Computed mean nearest-neighbour distance and surface energy for films that contain lanthanum

The table below lists the mean nearest-neighbour distance and surface energy of 15 films that contain lanthanum, calculated with PET-OMat-S in UPET 0.3.1.

```
crystal         crystal structure    film  mean nearest-neighbour distance (Å)  surface energy (J/m²)
La2GaIn(110)               P4/mmm   8.0 Å                               3.2671                  0.745
LaCuO2(11-20)                R-3m   7.7 Å                               1.9293                  0.677
LaMn2Si2(101)              I4/mmm   3.7 Å                               2.4943                  1.696
LaFe2P2(101)               I4/mmm   7.1 Å                               2.3622                  1.563
LaTiGe2(001)                 Cmcm   6.2 Å                               2.7438                  1.167
La2InNi2(101)              P4/mbm   5.2 Å                               2.5460                  0.827
La3Sn(111)             Cu3Au type  11.7 Å                               3.4442                  0.655
KLaAl8(010)                  C2/m   4.4 Å                               2.7968                  0.781
LaS(001)                rock salt   8.7 Å                               2.8689                  0.493
LaRhGe3(100)                 I4mm   6.6 Å                               2.6062                  0.895
LaPt2SiGe(010)               Pmm2  10.8 Å                               2.5990                  0.910
LaCl3(0001)                P6_3/m   4.3 Å                               2.8111                  0.073
LaYO3(11-20)                 P3m1   7.6 Å                               2.2231                  0.982
LaB5P(110)                   P4mm   8.9 Å                               1.8855                  2.026
La3Pb7(100)                  Cmmm   7.1 Å                               3.3684                  0.624
```

La3Sn(111) has the largest mean nearest-neighbour distance, 3.4442 Å, and LaB5P(110) the smallest, 1.8855 Å. As a rule, the higher the surface energy, the smaller the mean nearest-neighbour distance, though not without exceptions. Not every pair follows this. For LaTiGe2(001) and LaCuO2(11-20) the surface energy is 1.167 J/m² and 0.677 J/m², and the mean nearest-neighbour distance is 2.7438 Å and 1.9293 Å, so LaTiGe2(001) has the higher surface energy but the larger mean nearest-neighbour distance.